### Lattice parameter a and transverse speed of sound of crystals of space group P3m1 that contain carbon

We calculated the lattice parameter a and transverse speed of sound of 10 crystals of space group P3m1 that contain carbon with PBE, using CP2K 2026.2. The results are shown in the table below. The mean atomic mass is not a result of the calculations. It follows directly from the chemical formula.

| crystal | mean atomic mass (u) | a (Å) | transverse speed of sound (km/s) |
|---|---|---|---|
| GePb2C | 124.8 | 4.155 | 1.6 |
| GeSn2C | 80.5 | 3.998 | 2.4 |
| Sn2PbC3 | 80.1 | 3.681 | 3.2 |
| Si4GeC | 32.8 | 3.641 | 4.7 |
| Ge2PbC3 | 64.7 | 3.454 | 3.7 |
| SiSnC2 | 42.7 | 3.359 | 4.7 |
| HfSiC2 | 57.6 | 3.308 | 3.0 |
| WSiC2 | 59.0 | 3.105 | 3.7 |
| WMoSiC | 80.0 | 2.987 | 3.9 |
| NbCrCN | 42.7 | 2.857 | 5.3 |

In this table, a higher mean atomic mass mostly comes with a lower transverse speed of sound. We should read this as a tendency, since not every pair of crystals follows it. WMoSiC does not follow this pattern. Its mean atomic mass of 80.0 u is higher than the 57.6 u of HfSiC2, yet its transverse speed of sound, 3.9 km/s, is higher than that of HfSiC2 (3.0 km/s).